**Calculated change in volume per atom and distance to the site's neighbours of point defects in crystals that contain mercury**

This table summarizes change in volume per atom and distance to the site's neighbours of 11 point defects in crystals that contain mercury, as computed at the PBE level with GPAW.

| crystal | crystal structure | defect | change in volume (%) | mean distance to neighbours (Å) |
|---|---|---|---|---|
| Zn3HgS4 | P3m1 | 25% Br, +0.75% biaxial strain in the (0001) plane | 11.94 | 2.829 |
| MgHgSe2 | P3m1 | 25% Sb | 5.08 | 2.850 |
| Cd2HgSeS2 | P3m1 | 25% In | 2.87 | 2.666 |
| Cd4HgTe5 | R3m | Sb-doped, cell of 30 atoms | 2.04 | 3.054 |
| CdHgTeS | Pmm2 | I-doped, cell of 32 atoms | 1.68 | 3.153 |
| ZnHg2Te3 | Imm2 | 16.7% Bi | 1.06 | 2.803 |
| ZnHgS2 | P3m1 | Se-doped, cell of 36 atoms | 0.78 | 2.595 |
| Cu2HgSiSe4 | I-4 | Al-doped, cell of 32 atoms | 0.31 | 2.430 |
| Zn5Hg3Se8 | Pm | 6.25% As | -0.29 | 2.501 |
| Zn5HgTe4Se2 | P3m1 | 8.33% Sb | -0.65 | 2.612 |
| Cd5HgTe3S3 | P3m1 | P-doped, cell of 36 atoms | -2.13 | 2.509 |

In general, distance to the site's neighbours and change in volume per atom rise together in this set. Compared with Zn3HgS4 with 25% Br, I-doped CdHgTeS has a larger distance to the site's neighbours (3.153 Å versus 2.829 Å) and yet a smaller change in volume per atom (1.68 % versus 11.94 %). With a distance to the site's neighbours of 2.829 Å, Zn3HgS4 with 25% Br is close to ZnHg2Te3 with 16.7% Bi (2.803 Å). Their changes in volume per atom, however, are 11.94 % and 1.06 %.